Calculated values of the volume per atom and density for 9 crystals of three elements are collected in the table. The calculations used BLYP in VASP 6.6.1.

```
crystal                    volume per atom (Å³)  density (g/cm³)
BPO4 (I-4)                                 11.3             2.59
CeRh3B2 (P6/mmm)                           14.2             9.20
SrVO3 (cubic perovskite)                   11.9             5.21
SrMn2P2 (P-3m1)                            19.4             4.44
Ca2MgN2 (C2/m)                             20.4             2.16
NaBe2Se2 (P-6m2)                           19.5             3.39
LaRhGe3 (I4mm)                             21.6             7.07
KTaO3 (cubic perovskite)                   13.4             6.63
BaZrO3 (cubic perovskite)                  15.7             5.86
```

- CeRh3B2 has the highest density in the table, 9.20 g/cm³, and Ca2MgN2 the lowest, 2.16 g/cm³.
- Comparing the volume per atom with the density does not reveal any clear pattern here.
- To get the density in g/cm³, divide the mean atomic mass in u by the volume per atom in Å³ and multiply by 1.6605.